Net spin moments per atom were calculated for 8 crystals of three elements with SCAN in VASP 6.6.1 and are collected below. Geometry from a prior relaxation with PBEsol. The mean atomic mass column comes from the formula, not from the calculations.

\begin{tabular}{lrrr}
\hline
crystal & structure & mean atomic mass (u) & net moment per atom (μB) \\
\hline
CoNiPd & P3m1 & 75 & 0.995 \\
Ba3FeN3 & P6\_3/m & 73 & 0.000 \\
Fe8Co3Ni & Pm-3m & 57 & 2.440 \\
Sr3FeN3 & P6\_3/m & 52 & 0.000 \\
Fe3NiB2 & Fmm2 & 41 & 1.189 \\
V3WO8 & P2/m & 39 & 0.345 \\
NbV3O8 & C2/m & 31 & 0.333 \\
Ti3VO8 & C2/m & 27 & 0.083 \\
\hline
\end{tabular}

Averaged over the 3 crystals that contain nickel, the net spin moment per atom is 1.541 μB. Over the rest it is 0.152 μB. In this set, net spin moment per atom does not follow mean atomic mass in any clear way.